Using PBE as implemented in VASP 6.6.1, we obtain the mean nearest-neighbour distance, work function and surface energy of 8 films with (10-10) faces, shown in the table.

```
crystal	crystal structure	film	mean nearest-neighbour distance (Å)	work function (eV)	surface energy (J/m²)
YAlNi(10-10)	P-62m	12.1 Å	2.645	3.035	1.474
CoAg(10-10)	R-3m	5.5 Å	2.491	4.412	1.064
FeGe(10-10)	P6/mmm	14.3 Å	2.442	4.378	1.438
AlNi(10-10)	R-3m	4.7 Å	2.369	4.304	1.382
Ti2AlC(10-10)	P6_3/mmc	8.0 Å	2.246	3.843	2.524
WC(10-10)	NiAs type	7.6 Å	2.152	4.725	2.491
Zr2TiN3(10-10)	P-3m1	5.5 Å	2.042	3.583	2.470
MgZrN2(10-10)	R-3m	5.6 Å	2.011	3.901	2.819
```

The surface energy and the mean nearest-neighbour distance run in opposite directions, with a higher surface energy generally going with a smaller mean nearest-neighbour distance. Compared with AlNi(10-10), YAlNi(10-10) has a higher surface energy (1.474 J/m² against 1.382 J/m²) but a larger mean nearest-neighbour distance (2.645 Å against 2.369 Å), contrary to the trend. The comparison of Ti2AlC(10-10) with Zr2TiN3(10-10) yields another exception. Here Ti2AlC(10-10) shows the higher surface energy, 2.524 J/m² against 2.470 J/m², and nonetheless its mean nearest-neighbour distance is larger, 2.246 Å against 2.042 Å.